## Band gaps across crystals that contain lead

We look at 15 crystals that contain lead. Their band gaps were calculated with HSE06. The code was the unnamed code. Before these calculations, the structures had been relaxed with PBE. The mean atomic mass does not depend on the method. It follows from the formula.

```json
[
  {"crystal": "Pb4Te2SeS", "structure": "P2/m", "band gap (eV)": 1.032, "mean atomic mass (u)": 149.4},
  {"crystal": "SrSn2PbO6", "structure": "P4mm", "band gap (eV)": 2.530, "mean atomic mass (u)": 62.8},
  {"crystal": "MgPb2TeO6", "structure": "Fm-3m", "band gap (eV)": 3.786, "mean atomic mass (u)": 66.2},
  {"crystal": "MnPbSe2", "structure": "I4_1/amd", "band gap (eV)": 1.048, "mean atomic mass (u)": 105.0},
  {"crystal": "ZrHfPb2O6", "structure": "P4/mmm", "band gap (eV)": 3.486, "mean atomic mass (u)": 78.0},
  {"crystal": "TiSnPb2O6", "structure": "Pmm2", "band gap (eV)": 3.079, "mean atomic mass (u)": 67.7},
  {"crystal": "CaZr2PbO6", "structure": "P4/mmm", "band gap (eV)": 4.034, "mean atomic mass (u)": 52.6},
  {"crystal": "Ba2TiPbO6", "structure": "P4mm", "band gap (eV)": 2.172, "mean atomic mass (u)": 62.6},
  {"crystal": "CdPbTeS", "structure": "R3m", "band gap (eV)": 0.822, "mean atomic mass (u)": 119.8},
  {"crystal": "SrSn2PbO6", "structure": "Pmn2_1", "band gap (eV)": 2.292, "mean atomic mass (u)": 62.8},
  {"crystal": "Pb2BrClF2", "structure": "P4mm", "band gap (eV)": 4.076, "mean atomic mass (u)": 94.6},
  {"crystal": "SrNd4PbO8", "structure": "Amm2", "band gap (eV)": 3.968, "mean atomic mass (u)": 71.4},
  {"crystal": "PbZrO3", "structure": "cubic perovskite", "band gap (eV)": 3.477, "mean atomic mass (u)": 69.3},
  {"crystal": "TiRuPb2O6", "structure": "P4/mmm", "band gap (eV)": 0.000, "mean atomic mass (u)": 65.9},
  {"crystal": "SiGe2Pb3C6", "structure": "P31m", "band gap (eV)": 1.112, "mean atomic mass (u)": 72.3}
]
```

The band gap ranges from 0.000 eV for TiRuPb2O6 to 4.076 eV for Pb2BrClF2. There is no clear link between mean atomic mass and band gap in these data.

Compare SrNd4PbO8 and SiGe2Pb3C6. The mean atomic mass is almost equal (71.4 u, 72.3 u). The band gap is not (3.968 eV, 1.112 eV). The mean band gap is 3.666 eV for the 3 crystals that contain zirconium, and 2.160 eV for the others.